Band gap and ionisation energy for films that contain nitrogen

For 13 films that contain nitrogen I ran HSE06@PBE calculations in GPAW. The table gives the resulting band gap and ionisation energy. All structures had been relaxed with r2SCAN first.

```
crystal,crystal structure,film,band gap (eV),ionisation energy (eV)
Si2N2O(110),Cmc2_1,4.7 Å,4.87,7.702
BN(110),zinc blende,7.6 Å,3.94,7.490
NaNO2(110),Imm2,9.1 Å,4.47,6.997
CsCSN(100),Pnma,15.9 Å,5.16,6.243
InAlN2(11-20),R3m,6.6 Å,1.99,6.042
AlGa3P2N2(010),Cm,8.8 Å,2.30,5.952
AlBN2(11-20),R3m,7.1 Å,3.40,5.746
Si3As3N(0001),P6_3/m,5.7 Å,1.59,5.737
AlBPN(11-20),P3m1,9.5 Å,2.41,5.486
AlB3P2N2(010),Cm,7.6 Å,1.65,5.302
Ca2BrN(11-20),R-3m,5.5 Å,1.42,3.531
Li4HN(001),I4_1/a,9.8 Å,1.89,3.219
NbN(110),I4_1md,17.5 Å,0.77,3.008
```

Where the ionisation energy is higher, the band gap is mostly larger as well. Compare BN(110) and CsCSN(100). The ionisation energy of BN(110) is higher (7.490 eV against 6.243 eV), but its band gap, 3.94 eV, is smaller than that of CsCSN(100), 5.16 eV.